# Table of minimum direct gaps for crystals that contain gallium

This table covers 13 crystals that contain gallium. Their minimum direct gaps were obtained from calculations with HSE06 in PySCF 2.15.1. The calculations start from structures that had already been relaxed with PBE. The mean atomic mass is not a calculated result but follows directly from the chemical formula.

```
crystal             minimum direct gap (eV)  mean atomic mass (u)
ScGaN2 (P3m1)                          3.12                 35.67
GaInCu2O4 (P-3m1)                      2.39                 46.95
AlGaIn2P4 (P-4m2)                      1.89                 56.28
AlGa2As3 (P3m1)                        1.21                 65.20
Ga3AlAs4 (P-43m)                       1.17                 66.98
GaInN2 (P3m1)                          1.09                 53.14
GaIn2N3 (P3m1)                         0.66                 56.90
Al2GaSb2As (P3m1)                      0.65                 73.69
AlGa2Sb3 (P3m1)                        0.62                 88.62
GaIn3As2P2 (P-4m2)                     0.58                 78.25
Ga2BAs3 (P3m1)                         0.47                 62.50
Ga4Sb2AsP (Pm)                         0.43                 78.54
GaInAsP (P3m1)                         0.31                 72.61
```

On the whole, the mean atomic mass falls as the minimum direct gap rises, though the trend admits exceptions. Take AlGa2Sb3 and GaInAsP. The minimum direct gap of AlGa2Sb3 is larger, 0.62 eV against 0.31 eV, but its mean atomic mass, 88.62 u, is higher than that of GaInAsP, 72.61 u.

Among the crystals listed, ScGaN2 has the largest minimum direct gap, at 3.12 eV, and GaInAsP the smallest minimum direct gap, at 0.31 eV. The 7 crystals that contain arsenic have a mean minimum direct gap of 0.69 eV. For the others, the mean is 1.63 eV.